Data memo: band gaps of crystals that contain gallium

Scope: 8 crystals that contain gallium. Quantities: band gaps. Method: mBJ, run in VASP. Structures: relaxed in advance with r2SCAN, not with the method used for these values. Mean atomic mass is derived from the formula, not from the calculations. Calculations of this kind say nothing about whether each crystal can be made, and some of these crystals exist only on paper.

```
crystal            mean atomic mass (u)  band gap (eV)
NbGaO4 (P2/c)                      37.8            4.1
SrCaGaSbO6 (I-4)                   41.5            3.5
Al5Ga3As8 (Cm)                     59.0            1.9
GaInHgSe4 (I-4)                   100.1            1.7
Sc2GaInS6 (P-6m2)                  46.7            1.3
GaInCu2O4 (C2/m)                   47.0            0.9
Ga2In3Sb5 (Cm)                    109.3            0.4
Al2GaIn5Se8 (C2)                   83.1            0.2
```

The band gap ranges from 0.2 eV for Al2GaIn5Se8 to 4.1 eV for NbGaO4. The band gap and the mean atomic mass tend to move in opposite directions. Where the band gap is larger, the mean atomic mass is mostly lower. Compare Al5Ga3As8 and Sc2GaInS6. The band gap is 1.9 eV for Al5Ga3As8 and 1.3 eV for Sc2GaInS6, and the mean atomic mass is 59.0 u for Al5Ga3As8 and 46.7 u for Sc2GaInS6. The crystal with the larger band gap thus has the higher mean atomic mass, against the tendency. The 5 crystals that contain indium have a mean band gap of 0.9 eV. The others average 3.2 eV.